The table lists the work function and net spin moment per atom of 13 films with (11-20) faces, calculated with PBEsol in the unnamed code.

| crystal | crystal structure | film | work function (eV) | net moment per atom (μB) |
|---|---|---|---|---|
| Cr2Mo5B14(11-20) | – | 11 Å, Cr at the surface | 5.59 | 0.18 |
| CoNiCu4(11-20) | R-3m | 3.8 Å | 4.76 | 0.28 |
| CoNiPd(11-20) | – | 8 Å, Pd at the surface | 4.64 | 0.96 |
| Co6Cu(11-20) | R-3m | 6.1 Å | 4.61 | 1.48 |
| Co3Ru4(11-20) | R-3m | 5.2 Å | 4.58 | 0.64 |
| CoCu3(11-20) | R-3m | 7.5 Å | 4.54 | 0.41 |
| FeNiCu(11-20) | P3m1 | 6.2 Å | 4.45 | 1.12 |
| FeCo5(11-20) | P-6m2 | 3.7 Å | 4.42 | 1.99 |
| Mn2NiAuSb2(11-20) | R3m | 8.6 Å | 4.42 | 1.48 |
| CoW(11-20) | WC type | 5.4 Å | 4.33 | 0.28 |
| CrTe(11-20) | NiAs type | 8.1 Å | 4.30 | 1.81 |
| Zr3TiW2C6(11-20) | – | 9 Å, Ti at the surface | 3.25 | 0.01 |
| CeYAsN(11-20) | – | 8 Å, Y at the surface | 3.06 | 0.17 |

The largest work function in the table is found for Cr2Mo5B14(11-20), with 5.59 eV. The smallest work function is that of CeYAsN(11-20), with 3.06 eV. In this set of crystals, the work function does not follow the net spin moment per atom in any clear way.